Calculated mean nearest-neighbour distance and surface energy for films with (001) faces

For 9 films with (001) faces, mean nearest-neighbour distance and surface energy were calculated with SevenNet-l3i5 using SevenNet. The results are listed below.

```
crystal        crystal structure    film  mean nearest-neighbour distance (Å)  surface energy (J/m²)
Ni(001)                      fcc   5.2 Å                                 2.44                    2.1
CaSe(001)              rock salt  17.9 Å                                 2.95                    0.3
AlCo(001)                  P2_13  11.5 Å                                 2.40                    1.8
Sn(001)                 I4_1/amd   4.0 Å                                 2.95                    0.3
CoNiSiGe(001)               P2_1   4.6 Å                                 2.35                    0.9
FeTe2(001)                  Pnnm   3.9 Å                                 2.57                    0.5
WSi2(001)                 I4/mmm   3.9 Å                                 2.57                    1.2
RbF(001)               rock salt  14.4 Å                                 2.84                    0.2
CdAg2(001)                  Immm   9.0 Å                                 2.91                    0.8
```

Values of surface energy range from 0.2 J/m² for RbF(001) to 2.1 J/m² for Ni(001). In most pairs of crystals, the one with the higher surface energy has the smaller mean nearest-neighbour distance. Compare Ni(001) and CoNiSiGe(001): Ni(001) has the higher surface energy (2.1 J/m², 0.9 J/m²), yet its mean nearest-neighbour distance of 2.44 Å is larger than that of CoNiSiGe(001), 2.35 Å.